Here 9 crystals of space group Pm appear with their effective hole mass and band gap, each computed with r2SCAN+D4 using the unnamed code.

| crystal | hole mass (mₑ) | band gap (eV) |
|---|---|---|
| BiSbP2O8 | 0.874 | 4.36 |
| BiSbAsPO8 | 0.928 | 3.99 |
| MgZnCd2S4 | 0.538 | 2.25 |
| MgZnCd2Te4 | 0.340 | 1.63 |
| Zn8TeSe3S4 | 0.349 | 1.31 |
| Bi4SeS5 | 0.671 | 0.96 |
| In4Se3S | 0.269 | 0.95 |
| Zn4Cd4TeSe3S4 | 0.328 | 0.95 |
| In4TeSe2S | 0.278 | 0.86 |

- Crystals with a larger band gap mostly have a larger effective hole mass as well.
- MgZnCd2Te4 and Bi4SeS5 go against this tendency: MgZnCd2Te4 has the larger band gap (1.63 eV against 0.96 eV), yet its effective hole mass is smaller (0.340 mₑ against 0.671 mₑ).
- In4Se3S shows the smallest effective hole mass, 0.269 mₑ, and BiSbAsPO8 the largest, 0.928 mₑ.
- Of the crystals, 3 contain bismuth. Their mean effective hole mass is 0.824 mₑ, compared with 0.350 mₑ for the rest.
- Compare Bi4SeS5 and Zn4Cd4TeSe3S4: similar band gaps (0.96 eV, 0.95 eV), clearly different effective hole masses (0.671 mₑ, 0.328 mₑ).